For 7 point defects in crystals that contain niobium, the change in volume per atom and substitution energy were calculated with PBEsol using the unnamed code, and the values are given below.

```
crystal    crystal structure                      defect  change in volume (%)  substitution energy (eV)
Ta2Nb4C3                  Cm   W-doped, cell of 27 atoms                  -0.7                      0.48
Nb                       bcc  Pd-doped, cell of 32 atoms                  -0.7                     -0.76
TaNb3Al12               P2/m  Ni-doped, cell of 32 atoms                  -0.6                      0.99
Nb2C               CdI2 type   O-doped, cell of 27 atoms                  -0.1                     -2.09
Nb3Te                  Pm-3n   I-doped, cell of 32 atoms                   0.0                      1.80
Ba2NbGaO6             P4/mmm   N-doped, cell of 40 atoms                   0.3                      5.16
NbN                NiAs type   B-doped, cell of 36 atoms                   0.7                      1.89
```

The substitution energy ranges from -2.09 eV for O-doped Nb2C to 5.16 eV for N-doped Ba2NbGaO6. A tendency is seen for the substitution energy to rise with the change in volume per atom: a larger change in volume per atom mostly goes with a higher substitution energy. One exception is given by O-doped Nb2C, whose change in volume per atom (-0.1 %) is larger than that of W-doped Ta2Nb4C3 (-0.7 %) while its substitution energy (-2.09 eV) is lower than that of W-doped Ta2Nb4C3 (0.48 eV). Only neutral defects are treated, and the energies are stated for exchange of atoms with the pure elements.